## Crystals of space group P3m1 compared by transverse speed of sound and shear modulus

For 12 crystals of space group P3m1, the following table gives the transverse speed of sound and shear modulus. All values were calculated with PET-OMat-S+D3(BJ), using UPET.

| crystal | transverse speed of sound (km/s) | shear modulus (GPa) |
|---|---|---|
| Cd2HgTe3 | 1.29 | 10.6 |
| Mg2TeS | 1.99 | 12.6 |
| MgZnCd2Te4 | 1.57 | 13.0 |
| Zn3HgSe4 | 1.90 | 21.9 |
| Ga2InSb3 | 2.04 | 23.1 |
| ZnCdO2 | 2.02 | 24.8 |
| Ga4In4Sb4As3P | 2.19 | 26.0 |
| GaInBP3 | 2.61 | 29.0 |
| Ga2InAs3 | 2.40 | 30.8 |
| AlGa2In3P6 | 2.95 | 36.8 |
| Al2GaIn3P6 | 3.07 | 37.3 |
| YScAlN3 | 4.90 | 119.5 |

As a rule, though not always, the crystals whose shear modulus is higher are also those whose transverse speed of sound is higher. Not every pair fits, however. For MgZnCd2Te4 and Mg2TeS the shear modulus is 13.0 GPa and 12.6 GPa, and the transverse speed of sound is 1.57 km/s and 1.99 km/s, so the higher shear modulus here goes with the lower transverse speed of sound. The 3 crystals that contain aluminium have a mean shear modulus of 64.5 GPa, the others one of 21.3 GPa. Of all the crystals listed, YScAlN3 has the highest shear modulus (119.5 GPa) and Cd2HgTe3 the lowest (10.6 GPa).